The table below lists the elastic constant C33, Poisson's ratio and volume per atom of 16 crystals that contain tungsten, all calculated with PET-OMat-S in UPET 0.3.1.

```
crystal	structure	C33 (GPa)	Poisson's ratio	volume per atom (Å³)
WGe3Pb3O12	R3	57.8	0.3412	18.12
Pt2WMo5	P-4m2	417.5	0.3622	15.72
WMoO6	P6/mmm	502.4	0.2309	15.42
Al10WMo	P312	296.4	0.2142	15.39
Ru2W	P-3m1	467.6	0.3869	14.91
Ir3Ru3W2	P-6m2	616.2	0.2602	14.49
W3MoO12	R-3	351.0	0.2070	14.23
W2MoSi6	I4/mmm	475.5	0.1960	13.64
K2WSnO6	P4/mmm	203.8	0.2235	13.47
V3Al2WC2	P3m1	305.3	0.2165	12.41
NbWSi2C4	P3m1	414.6	0.3190	12.05
Hf3VWC5	R3m	475.1	0.2231	11.33
Li2ZrWO6	R3	234.6	0.2291	11.11
HfCrWN3	P3m1	294.6	0.3307	10.22
Cr2W3MoN6	R3	791.5	0.2393	9.54
AlWN2	P-3m1	722.5	0.2356	9.38
```

Of all the crystals in the table, Ru2W has the highest Poisson's ratio, at 0.3869, and W2MoSi6 has the lowest, at 0.1960. There is no evident pattern connecting the Poisson's ratio with the volume per atom among these crystals. Although WMoO6 and Li2ZrWO6 share almost the same Poisson's ratio, 0.2309 and 0.2291, the volume per atom of WMoO6 is 15.42 Å³ and that of Li2ZrWO6 is 11.11 Å³.